# Calculated density of states near the Fermi level and work function for films that contain lanthanum

The numbers below are calculated, not measured. They give density of states near the Fermi level and work function for 8 films that contain lanthanum, from PBE runs in CP2K.

```
crystal	crystal structure	film	DOS within 0.2 eV of the Fermi level (states/eV per atom)	work function (eV)
La2BiO2(100)	I4/mmm	8.2 Å	0.3	2.8
LaIr2As2(110)	P4/nmm	6.5 Å	0.6	3.9
LaGa2Bi3(001)	–	10 Å, Ga at the surface	1.0	4.7
LaAlNiSb(100)	Pmn2_1	6.3 Å	0.7	3.7
LaY(10-10)	R-3m	5.3 Å	2.1	3.1
La2ScNbTe2(100)	–	9 Å, Nb at the surface	1.1	3.1
LaInPt(10-10)	P-62m	6.7 Å	0.9	2.7
LaSiGe(100)	I-4m2	6.4 Å	0.6	3.4
```

In this set, work function and density of states near the Fermi level look unrelated. For density of states near the Fermi level, LaY(10-10) is at the top with 2.1 states/eV per atom. La2BiO2(100) is at the bottom with 0.3 states/eV per atom.